### Crystals of space group R3m: mean nearest-neighbour distance, minimum direct gap and formation energy

Below are 12 crystals of space group R3m with their mean nearest-neighbour distance, minimum direct gap and formation energy, all computed at the LDA level using SIESTA.

| crystal | mean nearest-neighbour distance (Å) | minimum direct gap (eV) | formation energy (eV/atom) |
|---|---|---|---|
| Al5As3P2 | 2.395 | 2.208 | -0.534 |
| GaAlP2 | 2.354 | 1.843 | -0.497 |
| Mg2TeSe | 2.622 | 1.727 | -1.028 |
| B2SbAs | 2.115 | 1.675 | 0.217 |
| Zr2AuIrSn2 | 2.688 | 1.474 | -0.741 |
| TiSiC2 | 1.923 | 1.335 | -0.087 |
| NbBiC2 | 2.117 | 0.943 | 0.876 |
| Zn5Te4Se | 2.539 | 0.816 | -0.299 |
| Ga7As5P2 | 2.398 | 0.815 | -0.344 |
| Mg2SnPb2S5 | 2.740 | 0.673 | -0.998 |
| CdHgS2 | 2.508 | 0.231 | -0.533 |
| Si6GeSn | 2.394 | 0.186 | 0.067 |

Of all entries, NbBiC2 has the highest formation energy, at 0.876 eV/atom, and Mg2TeSe the lowest, at -1.028 eV/atom. As the formation energy rises, the mean nearest-neighbour distance mostly drops, though not in every case. Compare Zn5Te4Se and Al5As3P2: Zn5Te4Se has the higher formation energy, -0.299 eV/atom against -0.534 eV/atom, yet its mean nearest-neighbour distance of 2.539 Å is larger than the 2.395 Å found for Al5As3P2.